### Calculated density of states near the Fermi level and work function: films that contain oxygen

The following 11 films that contain oxygen are listed with their density of states near the Fermi level and work function, as calculated in SIESTA 5.4.2 with PW91. Before these calculations, all structures had been relaxed with PBEsol.

| crystal | crystal structure | film | DOS within 0.2 eV of the Fermi level (states/eV per atom) | work function (eV) |
|---|---|---|---|---|
| TiIrO4(010) | P2_1/c | 4.6 Å | 0.810 | 6.25 |
| VO2(100) | P4_2/mnm | 9.1 Å | 0.377 | 5.72 |
| TiVO4(100) | P-42_1m | 4.6 Å | 0.334 | 5.10 |
| WSO(100) | Cmmm | 6.9 Å | 0.784 | 5.07 |
| WMoO4(100) | Cmmm | 10.5 Å | 0.411 | 5.03 |
| CoPtO2(11-20) | R-3m | 4.2 Å | 0.873 | 4.59 |
| TiTaO4(110) | I4_1md | 4.7 Å | 0.409 | 4.28 |
| Sr2HfRuO6(100) | I4/m | 11.2 Å | 0.209 | 4.05 |
| HfTaO4(101) | P4/mmm | 8.6 Å | 0.692 | 3.24 |
| BaSrRuO4(100) | I4mm | 5.8 Å | 1.016 | 2.85 |
| Mg2Mn3O5(001) | – | 11 Å, Mg at the surface | 0.259 | 2.12 |

Work function ranges from 2.12 eV for Mg2Mn3O5(001) to 6.25 eV for TiIrO4(010). For these crystals, work function and density of states near the Fermi level are not related in any evident way.